### Films with (001) faces that contain molybdenum: mean nearest-neighbour distance and surface energy

The table lists the mean nearest-neighbour distance and surface energy of 12 films with (001) faces that contain molybdenum, all calculated with PET-OMat-S in UPET.

| crystal | crystal structure | film | mean nearest-neighbour distance (Å) | surface energy (J/m²) |
|---|---|---|---|---|
| NiMo(001) | P4/nmm | 10.9 Å | 2.5095 | 3.39 |
| W5Mo2(001) | C2/m | 5.3 Å | 2.5625 | 3.19 |
| Mo(001) | bcc | 12.6 Å | 2.6584 | 3.16 |
| WMo(001) | Imma | 4.5 Å | 2.5736 | 2.83 |
| TaW2Mo(001) | C2/c | 4.5 Å | 2.5956 | 2.82 |
| ReMo2(001) | Fmmm | 13.2 Å | 2.6671 | 2.81 |
| Mo2C(001) | Pbcn | 5.2 Å | 2.0438 | 2.72 |
| Pt2Mo(001) | Immm | 12.4 Å | 2.7422 | 2.11 |
| Ti2MoSi6(001) | C222 | 6.5 Å | 2.5567 | 1.73 |
| Mo3Si4Ge2(001) | C2/m | 6.2 Å | 2.5988 | 1.69 |
| CoMo2S4(001) | C2/m | 5.4 Å | 2.2428 | 1.52 |
| MoSBr(001) | F-43m | 5.0 Å | 2.4635 | 0.24 |

Sorting the crystals by surface energy did not bring the mean nearest-neighbour distances into any clear order.